The unnamed code was used with r2SCAN+SOC to calculate the distance to the site's neighbours and change in volume per atom of the 7 rhodium-doped crystals tabulated below.

| crystal | crystal structure | defect | mean distance to neighbours (Å) | change in volume (%) |
|---|---|---|---|---|
| WSi2 | I4/mmm | Rh-doped, cell of 48 atoms | 2.62 | 0.629 |
| Ag | fcc | Rh-doped, cell of 27 atoms | 2.87 | -0.847 |
| Au | fcc | Rh-doped, cell of 27 atoms | 2.87 | -0.785 |
| InN | wurtzite | Rh-doped, cell of 36 atoms | 2.00 | -0.470 |
| TaC | rock salt | Rh-doped, cell of 32 atoms | 2.23 | -0.210 |
| Ga2O3 | C2/m | Rh-doped, cell of 30 atoms | 2.04 | 0.825 |
| Au5Sn | R32 | Rh-doped, cell of 24 atoms | 2.88 | -2.127 |

On the whole, change in volume per atom and distance to the site's neighbours move in opposite directions: where the change in volume per atom is larger, the distance to the site's neighbours tends to be smaller. One counter-example is Rh-doped WSi2, whose change in volume per atom of 0.629 % is larger than the -0.470 % of Rh-doped InN. Even so, its distance to the site's neighbours is larger, at 2.62 Å compared with 2.00 Å. At 2.88 Å, the distance to the site's neighbours of Rh-doped Au5Sn is the largest in the table, whereas that of Rh-doped InN, at 2.00 Å, is the smallest.